This table covers 16 crystals of space group P3m1. Their Debye temperature, elastic constant C11 and elastic constant C13 were calculated with PET-MAD-S 1.6 using UPET 0.3.1.

| crystal | elastic Debye temperature (K) | C11 (GPa) | C13 (GPa) |
|---|---|---|---|
| TaNb2VN4 | 723.8 | 545.7 | 112.5 |
| InB3N4 | 853.9 | 401.4 | 192.0 |
| Zr2HfCN2 | 575.8 | 397.8 | 128.2 |
| MgGeN2 | 634.6 | 261.9 | 53.8 |
| YAl2InN4 | 416.8 | 242.5 | 103.6 |
| Si2GeSnC2 | 529.1 | 214.0 | 65.7 |
| La2Au2GeSn | 204.5 | 124.3 | 48.2 |
| CuAg2Sn | 175.6 | 100.9 | 67.5 |
| Cu4TeSeS2 | 208.9 | 95.6 | 67.5 |
| AlIn2SbAs2 | 242.0 | 89.3 | 32.5 |
| Pb3TeSeS | 183.7 | 76.7 | 37.4 |
| SiSn2Pb | 180.0 | 67.8 | 26.6 |
| BeCd3SeS3 | 195.7 | 67.6 | 45.1 |
| Cd2AsCl | 160.2 | 67.3 | 17.8 |
| Zn3Hg3Te5Se | 170.0 | 63.5 | 28.9 |
| HgZnTe2 | 151.3 | 61.4 | 27.0 |

Crystals with a higher Debye temperature tend to have a higher elastic constant C11 as well. Against the trend, BeCd3SeS3 combines a higher Debye temperature than CuAg2Sn (195.7 K versus 175.6 K) with a lower elastic constant C11 (67.6 GPa versus 100.9 GPa). Split by whether they contain nitrogen, the crystals give mean elastic constants C11 of 369.9 GPa for the 5 that do and 93.5 GPa for the others.